Crystals that contain oxygen: band gap and mean nearest-neighbour distance

This entry collects the band gap and mean nearest-neighbour distance of 7 crystals that contain oxygen. The values are results of PBEsol calculations performed with Quantum ESPRESSO 7.5. The values of mean atomic mass are taken from the formula of each crystal and were not calculated.

| crystal | structure | mean atomic mass (u) | band gap (eV) | mean nearest-neighbour distance (Å) |
|---|---|---|---|---|
| SiO2 | Ima2 | 20.03 | 5.7 | 1.616 |
| Al4Ga3InO12 | R3 | 31.20 | 3.4 | 1.897 |
| HfSiGeO6 | P2 | 41.69 | 4.5 | 1.696 |
| TiIrO4 | P2_1/c | 50.68 | 0.0 | 1.977 |
| Ba2NiPtO6 | P3m1 | 62.44 | 0.8 | 2.083 |
| BaNaHfBiO6 | F-43m | 64.38 | 1.4 | 2.229 |
| CaTa3Pb2O9 | P4/mmm | 76.09 | 0.0 | 2.160 |

The mean atomic mass generally decreases as the band gap increases. Where the band gap is larger, the mean atomic mass is for the most part lower. The tendency does not hold for BaNaHfBiO6 and TiIrO4. With a band gap of 1.4 eV, BaNaHfBiO6 lies above TiIrO4 at 0.0 eV, yet the mean atomic mass of BaNaHfBiO6 is higher, with 64.38 u against 50.68 u.